Calculations with LDA in VASP provided the work function and density of states near the Fermi level for the 13 films that contain oxygen in the following table. The crystal structures were relaxed with r2SCAN before these calculations.

```
crystal       crystal structure    film  work function (eV)  DOS within 0.2 eV of the Fermi level (states/eV per atom)
LiTiO2(001)            I4_1/amd   8.4 Å               2.808                                                       0.26
Ba2IrO4(001)             I4/mmm  19.8 Å               2.432                                                       0.55
Sr2CrO4(001)             I4/mmm   6.3 Å               2.776                                                       0.44
IrO2(110)                  Pa-3   8.6 Å               5.604                                                       0.68
Pt3O4(111)                Pm-3n   6.4 Å               5.854                                                       0.86
CuO(101)               P4_2/mmc  15.1 Å               5.787                                                       0.60
Ba2MoO4(001)             I4/mmm  20.2 Å               1.189                                                       0.44
SrCu2O3(100)               Cmmm   9.8 Å               4.598                                                       0.64
Ba2PdO3(001)               Immm  13.2 Å               2.588                                                       0.16
VO2(101)               P4_2/mnm  11.9 Å               5.325                                                       0.58
TiNbO4(100)                Cmmm  13.2 Å               5.171                                                       0.51
RuO2(001)                rutile   6.2 Å               4.913                                                       0.59
Ba2CuO3(100)               Immm   9.4 Å               2.909                                                       0.27
```

Crystals with a larger work function mostly have a higher density of states near the Fermi level as well. For Ba2CuO3(100) and Ba2IrO4(001), the tendency is reversed. Although Ba2CuO3(100) has the larger work function (2.909 eV against 2.432 eV), its density of states near the Fermi level of 0.27 states/eV per atom is lower than that of Ba2IrO4(001), 0.55 states/eV per atom. An exception of the same kind is VO2(101) compared with SrCu2O3(100). Here VO2(101) has the larger work function (5.325 eV against 4.598 eV for SrCu2O3(100)), and its density of states near the Fermi level is nevertheless lower (0.58 states/eV per atom against 0.64 states/eV per atom).